Crystals of space group P4/mmm: formation energy, minimum optical phonon frequency, density and maximum zone-centre phonon frequency without LO shift

Scope: 10 crystals of space group P4/mmm. Quantities: formation energy, minimum optical phonon frequency, density and maximum zone-centre phonon frequency without LO shift. All were calculated with r2SCAN in VASP 6.6.1.

| crystal | formation energy (eV/atom) | min. optical phonon at Γ (cm⁻¹) | density (g/cm³) | max. phonon at Γ, no LO shift (cm⁻¹) |
|---|---|---|---|---|
| CsCd4P3 | -0.28 | 40.58 | 5.312 | 265 |
| ZrHfC2 | -1.12 | 179.09 | 9.559 | 569 |
| ZrHfB2 | -0.45 | 145.50 | 8.394 | 549 |
| Ca2MgAsN | -1.17 | 39.00 | 3.338 | 554 |
| SrAuO2 | -1.62 | 68.99 | 8.663 | 549 |
| Sn2TeSe | -0.30 | -78.13 | 6.160 | 71 |
| In2Rh | -0.42 | 83.82 | 8.681 | 210 |
| Sr2TiNbO6 | -3.34 | -62.66 | 5.425 | 738 |
| Pb2TeS | -0.50 | -88.83 | 7.662 | 86 |
| PdRu | 0.29 | 157.65 | 12.127 | 206 |

PdRu has the highest formation energy in the table, at 0.29 eV/atom. Sr2TiNbO6 has the lowest, at -3.34 eV/atom. Sorting by formation energy roughly reverses the order by maximum zone-centre phonon frequency without LO shift. A higher formation energy mostly means a lower maximum zone-centre phonon frequency without LO shift. An exception: CsCd4P3 has a higher formation energy than Pb2TeS (-0.28 eV/atom, -0.50 eV/atom), but a higher maximum zone-centre phonon frequency without LO shift (265 cm⁻¹, 86 cm⁻¹).

Negative frequencies in the table are imaginary frequencies. They show that the structure is not stable in this form.